The entries in the table are the elastic constant C33 and density of 13 crystals of space group P-4m2 that contain antimony, computed with PET-OMat-S in UPET.

```
crystal        C33 (GPa)  density (g/cm³)
TiAl2GaSb2As2       71.4              4.3
Ca2Sn2Pb3Sb         47.2              7.5
Al2GaInSb4          66.0              4.8
AlBSb2             115.5              4.8
Al3GaSb2As2         83.3              4.2
V2AgSb3            165.2              8.1
Al2SbP              97.1              3.4
LiAgSnSb2           39.8              5.6
In6Sb5As            55.1              5.4
In6Sb5P             59.4              5.3
La2NiCuSb4          80.7              7.5
La2AgAuSb4          76.7              8.3
Ca2AgAuSb4          63.6              7.1
```

The highest density in the table belongs to La2AgAuSb4 (8.3 g/cm³), the lowest to Al2SbP (3.4 g/cm³). Knowing the elastic constant C33 of a crystal in this table tells us little about its density. Averaged over the 5 crystals that contain aluminium, the density is 4.3 g/cm³. For the remaining crystals the mean is 6.8 g/cm³.